# Calculated distance to the site's neighbours, change in volume per atom, maximum atomic spin moment and gap between filled and empty levels of point defects in crystals that contain tin

The distance to the site's neighbours, change in volume per atom, maximum atomic spin moment and gap between filled and empty levels of 6 point defects in crystals that contain tin were calculated with HSE06 in the unnamed plane-wave code and are listed below.

\begin{tabular}{lrrrrrr}
\hline
crystal & crystal structure & defect & mean distance to neighbours (Å) & change in volume (\%) & max. spin moment of an atom (μB) & gap between filled and empty levels (eV) \\
\hline
SnO2 & Pbcn & 25\% Mn & 1.914 & -6.11 & 2.78 & 3.244 \\
CaSnO3 & R-3 & Ga-doped, cell of 40 atoms & 2.033 & -0.86 & 0.27 & 0.565 \\
Cu2ZnSnSe4 & I-4 & W-doped, cell of 40 atoms & 2.436 & -0.78 & 1.32 & 0.804 \\
SnS & Pnma & Ni-doped, cell of 32 atoms & 2.250 & -0.10 & 1.53 & 1.190 \\
Cu2ZnSnS4 & I-4 & Fe-doped, cell of 32 atoms & 2.361 & 0.14 & 3.53 & 1.407 \\
Cd2SnO4 & Pbam & Ag-doped, cell of 28 atoms & 2.364 & 0.18 & 0.49 & 1.709 \\
\hline
\end{tabular}

Change in volume per atom: maximum 0.18 % (Ag-doped Cd2SnO4), minimum -6.11 % (SnO2 with 25% Mn). Change in volume per atom and distance to the site's neighbours mostly rise together: a larger change in volume per atom usually means a larger distance to the site's neighbours. Fe-doped Cu2ZnSnS4 and W-doped Cu2ZnSnSe4 go against this. Fe-doped Cu2ZnSnS4 has the larger change in volume per atom (0.14 % against -0.78 %), yet its distance to the site's neighbours is smaller: 2.361 Å against 2.436 Å. For the 3 crystals that contain oxygen, the change in volume per atom averages -2.26 %. For the remaining crystals it averages -0.25 %.